## Formation energy, mean nearest-neighbour distance, density and lattice parameter c for a set of crystals of space group P6_3cm that contain oxygen

The table lists 6 crystals of space group P6_3cm that contain oxygen together with their formation energy, mean nearest-neighbour distance, density and lattice parameter c, calculated with PBE in VASP 6.6.1.

```
crystal  formation energy (eV/atom)  mean nearest-neighbour distance (Å)  density (g/cm³)  c (Å)
Li8RhO6                      −1.603                                1.935             2.88  10.76
Li8CoO6                      −1.719                                1.913             2.43  10.84
Li8IrO6                      −1.581                                1.940             3.86  10.85
ScAgO3                       −1.673                                2.064             5.27  11.39
LaAgO3                       −1.766                                2.141             6.24  11.54
YAgO3                        −1.803                                2.106             5.79  11.56
```

The lattice parameter c ranges from 10.76 Å for Li8RhO6 to 11.56 Å for YAgO3. A larger mean nearest-neighbour distance goes, as a rule, with a larger lattice parameter c. The tendency does not hold for Li8RhO6 and Li8CoO6. With a mean nearest-neighbour distance of 1.935 Å, Li8RhO6 exceeds Li8CoO6 (1.913 Å), but the lattice parameter c of Li8RhO6, 10.76 Å, is smaller than that of Li8CoO6, 10.84 Å. In the series Li8CoO6 10.84 Å, Li8RhO6 10.76 Å, Li8IrO6 10.85 Å, a single element is replaced by the next one down its group, but the lattice parameter c does not change in one direction throughout.